### Density and volume per atom, crystals of four elements

The table below holds density and volume per atom for 10 crystals of four elements. All values were calculated with PET-OMAD-S using UPET.

| crystal | structure | density (g/cm³) | volume per atom (Å³) |
|---|---|---|---|
| Mg2CdHg2Te5 | Imm2 | 5.859 | 34.01 |
| SrAl2CdSb | P3m1 | 4.622 | 27.00 |
| MgSiSbAs | I2_12_12_1 | 3.921 | 26.37 |
| ZnAu2SnSe4 | Ama2 | 7.233 | 25.65 |
| ZnCd2SeS2 | Imm2 | 5.027 | 23.86 |
| Cd4PbSe2S3 | I4mm | 6.830 | 22.15 |
| Zr2V2ReW | C2/m | 10.771 | 16.81 |
| BaBPF10 | P-62m | 3.174 | 14.85 |
| V2WMoSi8 | Cmm2 | 6.484 | 12.94 |
| Li3AgH8N4 | I-4 | 2.388 | 8.38 |

The largest volume per atom belongs to Mg2CdHg2Te5 (34.01 Å³) and the smallest to Li3AgH8N4 (8.38 Å³). No clear relation between density and volume per atom in this table. Density depends only on the mean atomic mass and the volume per atom: mass in u divided by volume in Å³, then multiplied by 1.6605 to convert to g/cm³. The 4 crystals that contain cadmium average 26.75 Å³ in volume per atom. The others average 17.50 Å³.